Mean nearest-neighbour distance and density of crystals of space group P4/mmm that contain selenium

With PW91 in SIESTA, the mean nearest-neighbour distance and density were calculated for 6 crystals of space group P4/mmm that contain selenium. The results are listed in the table. Unlike the other columns, the mean atomic mass is taken from the formula. No calculation is needed for it. The calculations leave open whether all of these crystals can be made. Some are known only on paper.

```
crystal     mean atomic mass (u)  mean nearest-neighbour distance (Å)  density (g/cm³)
InTlSeS                   107.56                                 2.95            6.851
Mg3CdTe3Se                 80.89                                 2.97            5.106
CdHg3Te3Se                146.99                                 3.02            8.841
LaTiSeO2                   59.55                                 2.30            5.946
Cd2SeS                     83.96                                 2.82            6.228
Sr2TiNbSe6                 78.98                                 2.73            4.961
```

On the whole, the mean nearest-neighbour distance is larger in crystals whose mean atomic mass is higher. The trend is not without exceptions. Against this tendency, the mean nearest-neighbour distance of InTlSeS (2.95 Å) is smaller than that of Mg3CdTe3Se (2.97 Å), although InTlSeS has a higher mean atomic mass (107.56 u against 80.89 u). Of all entries, the mean nearest-neighbour distance of CdHg3Te3Se is largest (3.02 Å). That of LaTiSeO2 is smallest (2.30 Å).